## Volume per atom and density across crystals of space group Pmm2

Here are 14 crystals of space group Pmm2 with their volume per atom and density. The values come from AM05 calculations run in SIESTA. No calculation is behind the mean atomic mass. It is read off the formula.

| crystal | volume per atom (Å³) | mean atomic mass (u) | density (g/cm³) |
|---|---|---|---|
| Si11Sn | 21.265 | 35.6 | 2.8 |
| BaPbPI | 47.334 | 125.6 | 4.4 |
| AlAgTeS | 26.085 | 73.6 | 4.7 |
| AlInSbAs | 29.007 | 84.6 | 4.8 |
| GaInAsP | 24.375 | 72.6 | 4.9 |
| AlIn3Sb4 | 33.633 | 107.3 | 5.3 |
| InBSbAs | 23.163 | 80.6 | 5.8 |
| NaScBi2As2 | 25.462 | 106.0 | 6.9 |
| Al6Ni3Rh2Ru | 12.512 | 53.7 | 7.1 |
| V2GeSnH2 | 11.410 | 49.2 | 7.2 |
| TaNb2SbC2S2 | 15.000 | 72.1 | 8.0 |
| TaRuSn2O6 | 12.795 | 61.5 | 8.0 |
| Cu6SiSn | 12.741 | 66.0 | 8.6 |
| TiTaCu6 | 12.480 | 76.3 | 10.1 |

Crystals with a higher density mostly have a smaller volume per atom, though not in every case. AlIn3Sb4 and Si11Sn go against this. AlIn3Sb4 has the higher density of the two (5.3 g/cm³ against 2.8 g/cm³), yet its volume per atom is larger: 33.633 Å³ against 21.265 Å³.

Although AlIn3Sb4 has more room per atom, it is denser than Si11Sn, because its atoms are heavier on average (107.3 u versus 35.6 u). Density is the mean atomic mass divided by the volume per atom, so this accounts for the difference. A further exception: Cu6SiSn has a higher density than V2GeSnH2 (8.6 g/cm³ and 7.2 g/cm³), and still its volume per atom of 12.741 Å³ is larger than the 11.410 Å³ of V2GeSnH2. Why is Cu6SiSn denser than V2GeSnH2 when its atoms take up more room? Its atoms are heavier on average, 66.0 u compared with 49.2 u. Since density is the mean atomic mass divided by the volume per atom, that is enough to explain it. The density runs from 2.8 g/cm³ for Si11Sn up to 10.1 g/cm³ for TiTaCu6.